**Results for silicon vacancies: outward shift of the neighbours, maximum shift of a host atom and defect formation energy**

Using MACE 0.3.16 with MACE-MPA-0+D3(BJ), we calculated the outward shift of the neighbours, maximum shift of a host atom and defect formation energy of 14 silicon vacancies. The table summarizes the values.

```
crystal	crystal structure	defect	mean outward shift of neighbours (Å)	max. shift of a host atom (Å)	defect formation energy (eV)
SiS2	Ibam	Si vacancy, cell of 35 atoms	-0.46	0.89	2.2
SiSe2	Ibam	Si vacancy, +1.5% biaxial strain in the (100) plane, cell of 35 atoms	-0.40	0.50	1.7
Si5P6O25	R-3	Si vacancy (site 3 of 3), cell of 35 atoms	-0.10	0.27	14.5
LaScSi2O7	C2	Si vacancy, cell of 32 atoms	-0.10	1.12	12.2
Si2CO6	C2	Si vacancy, cell of 35 atoms	-0.08	0.39	14.4
WSi2	P6_222	Si vacancy, cell of 26 atoms	-0.04	0.13	1.0
HfSi2SnO8	I-4m2	Si vacancy (site 2 of 2), cell of 35 atoms	0.01	0.03	14.3
Si6GeC5	P31m	Si vacancy (site 1 of 3), cell of 35 atoms	0.04	1.66	1.3
SrCaSi	Pnma	Si vacancy, cell of 23 atoms	0.04	0.17	2.4
Si3GeO8	Pmmm	Si vacancy (site 2 of 3), cell of 35 atoms	0.10	0.12	13.9
SiC	P6_3mc	Si vacancy (site 3 of 3), cell of 47 atoms	0.14	0.18	6.5
ZrHfSi2O8	Pm	Si vacancy (site 2 of 2), cell of 23 atoms	0.20	0.69	12.9
HfSiO4	Cmmm	Si vacancy, cell of 23 atoms	0.29	0.45	12.6
Si3Ge3N8	Pm	Si vacancy (site 1 of 3), cell of 27 atoms	0.42	0.88	10.6
```

Of the crystals in the table, the Si vacancy in Si3Ge3N8 has the largest outward shift of the neighbours, at 0.42 Å, and the Si vacancy in SiS2 has the smallest, at −0.46 Å. The outward shift of the neighbours does not follow the maximum shift of a host atom in any clear way across this set. Taking the 3 crystals that contain germanium as one group, their mean outward shift of the neighbours is 0.19 Å. The remaining crystals have a mean of −0.05 Å.

The defects are neutral, and their energies are given for atoms exchanged with the pure elements.